Crystals of two elements, density and volume per atom

For 9 crystals of two elements I ran PET-MAD-S 1.6 calculations in UPET to get the density and volume per atom. The values are in the table. Mean atomic masses follow from the formulas alone.

\begin{tabular}{lrrr}
\hline
crystal & mean atomic mass (u) & density (g/cm³) & volume per atom (Å³) \\
\hline
Cu2S (I4\_1/amd) & 53.05 & 5.849 & 15.06 \\
GePb (R-3m) & 139.91 & 8.006 & 29.02 \\
SiSn (I-4m2) & 73.40 & 5.587 & 21.82 \\
MoP (Cmcm) & 63.46 & 7.630 & 13.81 \\
Ti2Ag (I4/mmm) & 67.87 & 6.584 & 17.12 \\
LaCu2 (P6/mmm) & 88.67 & 7.218 & 20.40 \\
PbH2 (P4\_12\_12) & 69.74 & 6.796 & 17.04 \\
Ge5Sn3 (P-43m) & 89.91 & 5.429 & 27.50 \\
PtGe (Pnma) & 133.86 & 13.522 & 16.44 \\
\hline
\end{tabular}

- Where the volume per atom is larger, the mean atomic mass is usually higher too. The rule is not strict.
- Compare SiSn and PtGe. The volume per atom of SiSn is larger (21.82 Å³ against 16.44 Å³), and still its mean atomic mass is lower (73.40 u against 133.86 u).
- GePb has the largest volume per atom in the table (29.02 Å³), and MoP has the smallest volume per atom (13.81 Å³).
- I split the table: the 3 crystals that contain germanium average 24.32 Å³ in volume per atom, the remaining ones 17.54 Å³.